Work function and density of states near the Fermi level, computed for films with (110) faces

For 6 films with (110) faces, this entry gives work function and density of states near the Fermi level as obtained from PBEsol+D3 calculations in GPAW. The geometries used here come from an earlier relaxation with PBEsol.

\begin{tabular}{lrrrr}
\hline
crystal & crystal structure & film & work function (eV) & DOS within 0.2 eV of the Fermi level (states/eV per atom) \\
\hline
Li3Cd(110) & Fm-3m & 7.0 Å & 3.49 & 0.6 \\
Ca2CdHg(110) & – & 10 Å, Cd at the surface & 3.30 & 0.8 \\
MgAg(110) & CsCl type & 9.3 Å & 4.04 & 0.3 \\
CaHg(110) & – & 10 Å, Hg at the surface & 3.28 & 0.7 \\
Ca2ZnHg(110) & – & 10 Å, Zn at the surface & 3.13 & 0.8 \\
SrSi2(110) & I4\_1/amd & 7.8 Å & 3.37 & 0.5 \\
\hline
\end{tabular}

In most cases, a crystal whose density of states near the Fermi level is higher has a smaller work function. Compared with SrSi2(110), Li3Cd(110) has a higher density of states near the Fermi level, 0.6 states/eV per atom against 0.5 states/eV per atom. Even so, its work function of 3.49 eV is larger than that of SrSi2(110), 3.37 eV. The 3 crystals that contain calcium have a mean work function of 3.24 eV. The others average 3.63 eV.